Electron mean free path at 300 K, electron–phonon coupling constant, basal-plane phonon-limited resistivity at 300 K and density of states near the Fermi level of crystals of space group R-3m that contain boron

Below you'll find 6 crystals of space group R-3m that contain boron with their electron mean free path at 300 K, electron–phonon coupling constant, basal-plane phonon-limited resistivity at 300 K and density of states near the Fermi level. These are calculated values. The method was PBEsol, run in the unnamed code.

```json
[
  {"crystal": "SnB3", "electron mean free path at 300 K (nm)": 12, "electron–phonon coupling λ": 0.5, "basal-plane phonon-limited resistivity at 300 K (μΩ cm)": 21, "DOS within 0.2 eV of the Fermi level (states/eV per atom)": 0.2},
  {"crystal": "WB2", "electron mean free path at 300 K (nm)": 8, "electron–phonon coupling λ": 0.5, "basal-plane phonon-limited resistivity at 300 K (μΩ cm)": 14, "DOS within 0.2 eV of the Fermi level (states/eV per atom)": 0.3},
  {"crystal": "MoB2", "electron mean free path at 300 K (nm)": 10, "electron–phonon coupling λ": 0.4, "basal-plane phonon-limited resistivity at 300 K (μΩ cm)": 13, "DOS within 0.2 eV of the Fermi level (states/eV per atom)": 0.3},
  {"crystal": "HfNbB2", "electron mean free path at 300 K (nm)": 13, "electron–phonon coupling λ": 0.3, "basal-plane phonon-limited resistivity at 300 K (μΩ cm)": 8, "DOS within 0.2 eV of the Fermi level (states/eV per atom)": 0.4},
  {"crystal": "Hf2BC", "electron mean free path at 300 K (nm)": 12, "electron–phonon coupling λ": 0.3, "basal-plane phonon-limited resistivity at 300 K (μΩ cm)": 8, "DOS within 0.2 eV of the Fermi level (states/eV per atom)": 0.4},
  {"crystal": "Mg2Ni3B", "electron mean free path at 300 K (nm)": 6, "electron–phonon coupling λ": 0.4, "basal-plane phonon-limited resistivity at 300 K (μΩ cm)": 42, "DOS within 0.2 eV of the Fermi level (states/eV per atom)": 0.5}
]
```

Crystals with a larger electron–phonon coupling constant mostly have a higher basal-plane phonon-limited resistivity at 300 K as well. It is a tendency, not a strict rule. WB2 and Mg2Ni3B go against this. WB2 has the larger electron–phonon coupling constant, 0.5 against 0.4. Yet its basal-plane phonon-limited resistivity at 300 K is lower, 14 μΩ cm against 42 μΩ cm.